## Gap between filled and empty levels and distance to the site's neighbours of point defects in crystals that contain silicon

This table gathers calculated gap between filled and empty levels and distance to the site's neighbours for 8 point defects in crystals that contain silicon. The calculations were done in the unnamed code with PBEsol.

```
crystal	crystal structure	defect	gap between filled and empty levels (eV)	mean distance to neighbours (Å)
Ru4Si3Ge	R3	Sb-doped, cell of 32 atoms	0.00	2.8076
Ba3SiO5	I4/mcm	Sb-doped, cell of 36 atoms	0.48	1.9614
SiC	R3m	3.57% Sn	1.61	2.0716
MoSiSn	P3_212	Bi-doped, cell of 27 atoms	0.00	2.8740
Si5GeN8	Pm	C-doped, cell of 42 atoms	0.49	1.8124
Si5PbN8	R-3m	O-doped, cell of 28 atoms	0.00	2.1528
Si3Sn	R3m	Mg-doped, cell of 32 atoms	0.00	2.6149
ZnCu2SiSe4	Pmn2_1	12.5% Cd	0.47	2.6172
```

As a rule of thumb for this table, the distance to the site's neighbours is smaller in crystals whose gap between filled and empty levels is larger. Not every pair fits. ZnCu2SiSe4 with 12.5% Cd has a gap between filled and empty levels of 0.47 eV and O-doped Si5PbN8 one of 0.00 eV, so the gap between filled and empty levels of ZnCu2SiSe4 with 12.5% Cd is larger, but the distance to the site's neighbours of ZnCu2SiSe4 with 12.5% Cd is larger: 2.6172 Å, compared with 2.1528 Å for O-doped Si5PbN8.